Calculated mean nearest-neighbour distance and lattice parameter c for 11 crystals of space group R3 that contain oxygen (PBEsol, GPAW).

```json
[
  {"crystal": "Mg2SiGeO6", "mean nearest-neighbour distance (Å)": 1.86, "c (Å)": 13.67},
  {"crystal": "Ti2FeNiO6", "mean nearest-neighbour distance (Å)": 1.92, "c (Å)": 13.73},
  {"crystal": "Al3BiO6", "mean nearest-neighbour distance (Å)": 1.93, "c (Å)": 13.41},
  {"crystal": "ScAlGa2O6", "mean nearest-neighbour distance (Å)": 1.94, "c (Å)": 13.58},
  {"crystal": "Al2FeBiO6", "mean nearest-neighbour distance (Å)": 1.95, "c (Å)": 13.30},
  {"crystal": "AlIn3O6", "mean nearest-neighbour distance (Å)": 2.00, "c (Å)": 14.07},
  {"crystal": "MnRu2BiO6", "mean nearest-neighbour distance (Å)": 2.00, "c (Å)": 14.12},
  {"crystal": "TiFeRuBiO6", "mean nearest-neighbour distance (Å)": 2.01, "c (Å)": 14.01},
  {"crystal": "ScMn2BiO6", "mean nearest-neighbour distance (Å)": 2.03, "c (Å)": 13.89},
  {"crystal": "MgHf2ZnO6", "mean nearest-neighbour distance (Å)": 2.04, "c (Å)": 14.06},
  {"crystal": "LaYSc2O6", "mean nearest-neighbour distance (Å)": 2.14, "c (Å)": 14.82}
]
```

The largest lattice parameter c in the table is that of LaYSc2O6 (14.82 Å), the smallest that of Al2FeBiO6 (13.30 Å). Most crystals with a larger mean nearest-neighbour distance have a larger lattice parameter c too, but the trend is not strict. Against the trend, Al2FeBiO6 has a lattice parameter c of 13.30 Å, smaller than the 13.67 Å of Mg2SiGeO6, even though its mean nearest-neighbour distance of 1.95 Å is larger than the 1.86 Å of Mg2SiGeO6. Averaged over the 4 crystals that contain aluminium, the lattice parameter c is 13.59 Å. The remaining crystals average 14.04 Å.